For 10 crystals that contain selenium, the table gives the minimum direct gap, effective electron mass and volume per atom. These are calculated values, obtained with PBE in GPAW.

```
crystal         structure  minimum direct gap (eV)  electron mass (mₑ)  volume per atom (Å³)
Pb2SeS               Pmm2                     0.43               0.123                  28.7
Mg2PbSe3            P-3m1                     1.24               0.270                  23.8
Mg4TeSe3             P3m1                     1.66               0.194                  28.7
Mg2Cd2Te3Se          Amm2                     1.16               0.127                  33.3
Ga2Tl2SeS3             Pm                     1.11               0.375                  25.3
MgZn5Cd2Se8          P3m1                     0.88               0.093                  25.4
Zn5CdSeS5            P3m1                     1.21               0.147                  21.6
SnPb2Se4             Ama2                     1.41               0.463                  31.0
BeCd3Te2Se2          P3m1                     0.43               0.085                  29.3
Rb2Se        antifluorite                     2.08               0.317                  44.4
```

Of all the crystals in the table, SnPb2Se4 has the largest effective electron mass, 0.463 mₑ, and BeCd3Te2Se2 the smallest, 0.085 mₑ. In most of the table, the effective electron mass grows with the minimum direct gap, so that a larger minimum direct gap tends to come with a larger effective electron mass. One exception: Mg4TeSe3 has a larger minimum direct gap than Ga2Tl2SeS3 (1.66 eV against 1.11 eV), while its effective electron mass is smaller (0.194 mₑ against 0.375 mₑ). Splitting the table in two, we find a mean effective electron mass of 0.113 mₑ for the 4 crystals that contain cadmium and of 0.290 mₑ for the rest.